Computed outward shift of the neighbours and maximum shift of a host atom for point defects in crystals that contain platinum

This table covers 12 point defects in crystals that contain platinum. It shows the outward shift of the neighbours and maximum shift of a host atom of each. The values were computed with PET-MAD-S 1.6, using UPET.

| crystal | crystal structure | defect | mean outward shift of neighbours (Å) | max. shift of a host atom (Å) |
|---|---|---|---|---|
| Pt2Sn3 | P6_3/mmc | Sn vacancy (6-fold site), cell of 29 atoms | 0.18 | 0.23 |
| AlPt | P2_13 | Al-on-Pt antisite, cell of 32 atoms | 0.13 | 0.18 |
| Al3Pt2 | P-3m1 | Pt-on-Al antisite (6-fold site), −0.8% biaxial strain in the (0001) plane, cell of 45 atoms | 0.10 | 0.11 |
| PtRh5B6 | R32 | Rh vacancy (site 1 of 2), cell of 23 atoms | 0.10 | 0.14 |
| Cu4Pt | Immm | Pt-on-Cu antisite (next to 8 Cu and 4 Pt), cell of 35 atoms | 0.04 | 0.07 |
| CuPt | R-3m | Pt-on-Cu antisite, cell of 32 atoms | 0.03 | 0.05 |
| TiPd2PtSi4 | Pm | Pd-on-Ti antisite, cell of 32 atoms | 0.01 | 0.18 |
| PtSi | Pnma | Si-on-Pt antisite, cell of 32 atoms | 0.00 | 0.34 |
| Zr3TiPt4Si4 | Pm | Si-on-Pt antisite (site 1 of 4), cell of 24 atoms | -0.02 | 0.17 |
| PtRuSiGe | P2_1 | Si vacancy, cell of 31 atoms | -0.04 | 0.21 |
| Pt2Rh | CdI2 type | Rh vacancy, +1.5% biaxial strain in the (0001) plane, cell of 26 atoms | -0.05 | 0.06 |
| PdPt | P4/mmm | Pd vacancy, −0.5% biaxial strain in the (001) plane, cell of 31 atoms | -0.06 | 0.11 |

Knowing the outward shift of the neighbours does not help to predict the maximum shift of a host atom for these crystals. Split the table by whether the crystals contain silicon. The 4 that do have a mean maximum shift of a host atom of 0.23 Å. The rest have 0.12 Å.